Here are calculated mean nearest-neighbour distance and surface energy for 11 films with (010) faces. The calculations were done with PBE in GPAW 26.7.0.

| crystal | crystal structure | film | mean nearest-neighbour distance (Å) | surface energy (J/m²) |
|---|---|---|---|---|
| ZrSn2(010) | Fddd | 9.7 Å | 2.95 | 1.06 |
| AuPdSn8(010) | C222 | 17.7 Å | 2.82 | 0.33 |
| In8CuAu(010) | C222 | 6.1 Å | 2.80 | 0.38 |
| Ta2WMo3(010) | Amm2 | 6.9 Å | 2.73 | 2.83 |
| InS(010) | Pnnm | 16.0 Å | 2.57 | 0.76 |
| ScNbSi2(010) | Pmn2_1 | 6.9 Å | 2.49 | 1.80 |
| Al6SbAs4P(010) | Cm | 18.4 Å | 2.46 | 0.72 |
| Ni2SiGe(010) | Pmc2_1 | 17.3 Å | 2.31 | 1.94 |
| TiTa4WC6(010) | C2/m | 4.7 Å | 2.16 | 3.46 |
| NbMnB2(010) | Amm2 | 9.6 Å | 2.00 | 3.33 |
| FeCoB2(010) | Amm2 | 7.2 Å | 1.94 | 3.20 |

Mean nearest-neighbour distance ranges from 1.94 Å for FeCoB2(010) up to 2.95 Å for ZrSn2(010). Sorting by surface energy puts the crystals roughly, but not exactly, in order of falling mean nearest-neighbour distance. One exception is Ta2WMo3(010): its surface energy is higher than that of Al6SbAs4P(010) (2.83 J/m² against 0.72 J/m²), yet its mean nearest-neighbour distance is larger (2.73 Å against 2.46 Å).